**How films with (11-20) faces compare in maximum atomic spin moment, surface energy and band gap**

For 8 films with (11-20) faces, the maximum atomic spin moment, surface energy and band gap were calculated with PBE in Quantum ESPRESSO, and the table gathers the results.

```
crystal         crystal structure   film  max. spin moment of an atom (μB)  surface energy (J/m²)  band gap (eV)
NiAg(11-20)               WC type  6.8 Å                               0.7                   1.03            0.0
MnBi(11-20)             NiAs type  6.5 Å                               3.8                   0.76            0.0
CoPd(11-20)                  R-3m  6.7 Å                               2.1                   1.71            0.0
FePd(11-20)               WC type  4.1 Å                               3.1                   1.65            0.0
Fe2TeSe(11-20)              P-6m2  6.0 Å                               2.4                   0.53            0.0
CrAgSe2(11-20)                R3m  3.8 Å                               2.8                   0.31            0.0
Ni2Cu5(11-20)                R-3m  6.3 Å                               0.5                   1.79            0.0
FeNi(11-20)                  R-3m  5.0 Å                               3.0                   2.22            0.0
```

No other crystal in the table reaches the surface energy of FeNi(11-20), 2.22 J/m², and none falls below that of CrAgSe2(11-20), 0.31 J/m². Knowing the maximum atomic spin moment of a crystal here says little about its surface energy.